Computed distance to the site's neighbours, density of states near the Fermi level and change in volume per atom of hafnium-doped crystals

Here you will find calculated values of the distance to the site's neighbours, density of states near the Fermi level and change in volume per atom for 7 hafnium-doped crystals. The calculations were done with PBE in the unnamed plane-wave code.

```json
[
  {"crystal": "SrCa5", "crystal structure": "C2/m", "defect": "Hf-doped, cell of 36 atoms", "mean distance to neighbours (Å)": 3.73, "DOS within 0.4 eV of the Fermi level (states/eV per atom)": 1.291, "change in volume (%)": -3.1},
  {"crystal": "Ti6TaVC4", "crystal structure": "Cm", "defect": "Hf-doped, cell of 24 atoms", "mean distance to neighbours (Å)": 2.23, "DOS within 0.4 eV of the Fermi level (states/eV per atom)": 0.651, "change in volume (%)": 1.7},
  {"crystal": "Ti4Mo4C5", "crystal structure": "Cm", "defect": "Hf-doped, cell of 26 atoms", "mean distance to neighbours (Å)": 2.25, "DOS within 0.4 eV of the Fermi level (states/eV per atom)": 0.520, "change in volume (%)": 1.2},
  {"crystal": "NaAu2", "crystal structure": "cubic Laves", "defect": "Hf-doped, cell of 24 atoms", "mean distance to neighbours (Å)": 3.28, "DOS within 0.4 eV of the Fermi level (states/eV per atom)": 0.371, "change in volume (%)": -1.2},
  {"crystal": "Ta3CN2", "crystal structure": "Amm2", "defect": "Hf-doped, cell of 36 atoms", "mean distance to neighbours (Å)": 2.23, "DOS within 0.4 eV of the Fermi level (states/eV per atom)": 0.256, "change in volume (%)": 0.7},
  {"crystal": "ZrSi2", "crystal structure": "Cmcm", "defect": "Hf-doped, cell of 30 atoms", "mean distance to neighbours (Å)": 2.81, "DOS within 0.4 eV of the Fermi level (states/eV per atom)": 0.254, "change in volume (%)": -0.2},
  {"crystal": "Ta2AsP", "crystal structure": "Imm2", "defect": "Hf-doped, cell of 36 atoms", "mean distance to neighbours (Å)": 2.62, "DOS within 0.4 eV of the Fermi level (states/eV per atom)": 0.225, "change in volume (%)": 0.7}
]
```

Looking at the distance to the site's neighbours and the change in volume per atom side by side, one tends to fall as the other rises. Compare Hf-doped Ti4Mo4C5 with Hf-doped Ta3CN2. Although Hf-doped Ti4Mo4C5 has the larger distance to the site's neighbours (2.25 Å, against 2.23 Å for Hf-doped Ta3CN2), its change in volume per atom of 1.2 % is larger than the 0.7 % of Hf-doped Ta3CN2. The 3 crystals that contain carbon have a mean change in volume per atom of 1.2 %, and the others one of −1.0 %.